Computed maximum atomic spin moment and band gap for a set of crystals that contain magnesium

Values of maximum atomic spin moment and band gap are given for 10 crystals that contain magnesium. They were obtained from HSE06 calculations run in the unnamed code. The geometries were taken from a prior relaxation with PBE.

| crystal | structure | max. spin moment of an atom (μB) | band gap (eV) |
|---|---|---|---|
| Mg3Cu2O5 | Immm | 0.656 | 0.00 |
| Mg2ZnCuO4 | Amm2 | 0.646 | 0.00 |
| MgNiPd2O4 | C2/m | 0.809 | 0.00 |
| MgCoO2 | Pmn2_1 | 2.518 | 2.67 |
| MgCoO2 | Cm | 2.520 | 2.71 |
| MgMnTe2 | P-4m2 | 4.471 | 3.29 |
| MgMnSe2 | P-4m2 | 4.362 | 3.41 |
| Li2MgMn3O8 | R-3m | 2.691 | 3.42 |
| MgMnS2 | P-4m2 | 4.242 | 3.97 |
| K2MgMnF6 | C2/m | 4.288 | 5.34 |

The table shows a broad positive relation between maximum atomic spin moment and band gap: a larger maximum atomic spin moment usually accompanies a larger band gap. A deviation: MgMnTe2 has maximum atomic spin moment 4.471 μB and band gap 3.29 eV, while MgMnS2 has maximum atomic spin moment 4.242 μB and band gap 3.97 eV. Although the maximum atomic spin moment of MgMnTe2 is larger, its band gap is smaller. In the series MgMnS2 4.242 μB, MgMnSe2 4.362 μB, MgMnTe2 4.471 μB, only one element changes, descending its group, and the maximum atomic spin moment rises at every step. Calculations of this kind do not show whether all of these crystals can be made. Some of them exist only on paper.